In SevenNet, with SevenNet-l3i5, the elastic constant C12 and elastic constant C13 were calculated for 10 crystals of space group P6_3/mmc, and the table reports the results.

```
crystal    C12 (GPa)  C13 (GPa)
BaTiTe3        38.64       26.6
AlInSe3        62.71       37.8
Mg2GaInO5     108.17       91.8
Ti3InN2       113.38      101.6
Ti3AlN2       139.50      112.9
Cu            140.74      114.9
Ti3GaN2       149.11      144.5
Ta2Al3C4      238.88      123.6
NiPtSi        239.93      197.2
GaRu3         258.94      224.3
```

Among these crystals, GaRu3 has the highest elastic constant C13, at 224.3 GPa, while BaTiTe3 has the lowest, at 26.6 GPa. Where the elastic constant C12 is higher, the elastic constant C13 is usually higher too. With an elastic constant C12 of 238.88 GPa, Ta2Al3C4 exceeds Ti3GaN2 (149.11 GPa) in this respect, yet the elastic constant C13 of Ta2Al3C4, 123.6 GPa, is lower than that of Ti3GaN2, 144.5 GPa. The 3 crystals that contain indium have a mean elastic constant C13 of 77.1 GPa, the others one of 134.9 GPa. For Ti3AlN2 112.9 GPa, Ti3GaN2 144.5 GPa, Ti3InN2 101.6 GPa, which differ only in one element taken further down its group, the elastic constant C13 shows no steady trend.